### Computed change in volume per atom and distance to the site's neighbours across point defects in crystals that contain aluminium

Here we present change in volume per atom and distance to the site's neighbours for 14 point defects in crystals that contain aluminium, all calculated with GFN1-xTB in tblite.

```
crystal     crystal structure                                                                defect  change in volume (%)  mean distance to neighbours (Å)
Al3AsP2                  Imm2                                            Zn-doped, cell of 30 atoms                 0.928                            2.553
GaAlAs2                 P-4m2     Sn-doped, +2% biaxial strain in the (001) plane, cell of 32 atoms                 1.424                            2.719
Ga3AlAs4                P-43m                                             B-doped, cell of 32 atoms                −3.596                            2.156
AlGa2In2P5              I-4m2                                            As-doped, cell of 50 atoms                 0.158                            2.615
AlGaInP3               C222_1                                            Cd-doped, cell of 24 atoms                 2.291                            2.678
AlP                  wurtzite                                            Sn-doped, cell of 36 atoms                 0.469                            2.641
AlIn2P3                  P3m1                                            As-doped, cell of 24 atoms                 0.098                            2.628
AlGa2BAs4                P3m1                                            Cd-doped, cell of 72 atoms                 0.642                            2.554
AlIn4As2P3                R3m                                                               11.1% C                −2.447                            2.203
Al2InP3                  P3m1  Pb-doped, −2.4% biaxial strain in the (0001) plane, cell of 24 atoms                 1.657                            2.660
GaAlP2                 Pmc2_1                                            Mg-doped, cell of 32 atoms                 0.437                            2.500
AlGaInAs3                P3m1                                            Pb-doped, cell of 24 atoms                 1.523                            2.755
AlGa5As6                   Cm                                                                20% Sn                 1.195                            2.714
Al8As5P3                   Cm                                             C-doped, cell of 32 atoms                −2.950                            2.080
```

The change in volume per atom and the distance to the site's neighbours broadly rise together: where the change in volume per atom is larger, the distance to the site's neighbours is mostly larger. An exception appears for Zn-doped Al3AsP2 and As-doped AlIn2P3, where Zn-doped Al3AsP2 has the larger change in volume per atom (0.928 % against 0.098 %) but a smaller distance to the site's neighbours (2.553 Å against 2.628 Å). Cd-doped AlGaInP3 and Sn-doped GaAlAs2 do not follow the tendency either, since Cd-doped AlGaInP3 has the larger change in volume per atom (2.291 % vs. 1.424 %) while its distance to the site's neighbours is smaller than that of Sn-doped GaAlAs2 (2.678 Å vs. 2.719 Å). The distance to the site's neighbours ranges from 2.080 Å for C-doped Al8As5P3 to 2.755 Å for Pb-doped AlGaInAs3.